Computed formation energy, mean nearest-neighbour distance and density for crystals of space group Pmm2

Using UPET with PET-OMAD-S, we computed the formation energy, mean nearest-neighbour distance and density of 8 crystals of space group Pmm2, and the table reports the results. Unlike the other columns, the mean atomic mass is fixed by the formula and was not calculated.

```json
[
  {"crystal": "NbWCN", "mean atomic mass (u)": 75.7, "formation energy (eV/atom)": -0.75, "mean nearest-neighbour distance (Å)": 2.195, "density (g/cm³)": 11.970},
  {"crystal": "GaIn3As2P2", "mean atomic mass (u)": 78.2, "formation energy (eV/atom)": -0.22, "mean nearest-neighbour distance (Å)": 2.491, "density (g/cm³)": 5.124},
  {"crystal": "MgZn5Te6", "mean atomic mass (u)": 93.1, "formation energy (eV/atom)": -0.47, "mean nearest-neighbour distance (Å)": 2.642, "density (g/cm³)": 5.358},
  {"crystal": "Nb2WMoAs4", "mean atomic mass (u)": 95.7, "formation energy (eV/atom)": -0.43, "mean nearest-neighbour distance (Å)": 2.567, "density (g/cm³)": 9.672},
  {"crystal": "CdAg5Sn2", "mean atomic mass (u)": 111.1, "formation energy (eV/atom)": -0.03, "mean nearest-neighbour distance (Å)": 2.929, "density (g/cm³)": 9.855},
  {"crystal": "InAg5SnSb", "mean atomic mass (u)": 111.8, "formation energy (eV/atom)": 0.03, "mean nearest-neighbour distance (Å)": 2.930, "density (g/cm³)": 9.515},
  {"crystal": "BaCaAsI", "mean atomic mass (u)": 94.8, "formation energy (eV/atom)": -1.16, "mean nearest-neighbour distance (Å)": 2.957, "density (g/cm³)": 3.390},
  {"crystal": "AlAg6Sb", "mean atomic mass (u)": 99.5, "formation energy (eV/atom)": -0.02, "mean nearest-neighbour distance (Å)": 2.843, "density (g/cm³)": 9.472}
]
```

The mean nearest-neighbour distance and the mean atomic mass broadly rise together: a larger mean nearest-neighbour distance usually goes with a higher mean atomic mass. BaCaAsI runs against this trend. Its mean nearest-neighbour distance is larger than that of CdAg5Sn2 (2.957 Å against 2.929 Å), yet its mean atomic mass is lower (94.8 u against 111.1 u). Among these crystals, BaCaAsI has the largest mean nearest-neighbour distance, 2.957 Å, and NbWCN the smallest, 2.195 Å.